Using PBEsol as implemented in VASP, we obtain the formation energy, mean nearest-neighbour distance and maximum atomic spin moment of 6 crystals that contain selenium, shown in the table. The mean atomic mass is fixed by the formula and needs no calculation.

| crystal | formation energy (eV/atom) | mean nearest-neighbour distance (Å) | max. spin moment of an atom (μB) | mean atomic mass (u) |
|---|---|---|---|---|
| CrSe (zinc blende) | −0.0134 | 2.476 | 3.73 | 65 |
| MnGaSe2Br (P2/m) | −0.3058 | 2.541 | 4.21 | 73 |
| CrCuSe2 (R3m) | −0.3255 | 2.385 | 2.93 | 68 |
| Cr2CuSe4 (spinel) | −0.4484 | 2.383 | 2.76 | 69 |
| CaMn2Se3 (P-3m1) | −0.8063 | 2.719 | 4.28 | 64 |
| NdCu2BiSe2O2 (P4mm) | −1.3238 | 2.386 | 2.90 | 84 |

CaMn2Se3 has the largest mean nearest-neighbour distance in the table (2.719 Å), and Cr2CuSe4 has the smallest mean nearest-neighbour distance (2.383 Å). The maximum atomic spin moment mostly increases along with the mean nearest-neighbour distance: a larger mean nearest-neighbour distance usually comes with a larger maximum atomic spin moment. The tendency does not hold for NdCu2BiSe2O2 and CrCuSe2. With a mean nearest-neighbour distance of 2.386 Å, NdCu2BiSe2O2 exceeds CrCuSe2 (2.385 Å) in this respect, but its maximum atomic spin moment of 2.90 μB is smaller than that of CrCuSe2, which is 2.93 μB.